**Mean nearest-neighbour distance and maximum atomic spin moment of crystals of space group Pm-3m that contain oxygen: calculated values**

The table lists the mean nearest-neighbour distance and maximum atomic spin moment of 7 crystals of space group Pm-3m that contain oxygen, which I calculated with PBE in VASP.

```
crystal  mean nearest-neighbour distance (Å)  max. spin moment of an atom (μB)
Eu3GaO                                 2.681                               6.6
Eu3InO                                 2.725                               6.6
Eu3FeO                                 2.674                               6.5
MnCd3O4                                2.359                               4.5
FeNi3O4                                2.126                               3.8
Fe3NiO4                                2.147                               3.7
Mg3NiO4                                2.113                               1.0
```

The mean nearest-neighbour distance and the maximum atomic spin moment tend to go together: a larger mean nearest-neighbour distance mostly comes with a larger maximum atomic spin moment. Fe3NiO4 and FeNi3O4 go against this. Fe3NiO4 has the larger mean nearest-neighbour distance of the two (2.147 Å against 2.126 Å), but its maximum atomic spin moment of 3.7 μB is smaller than the 3.8 μB of FeNi3O4.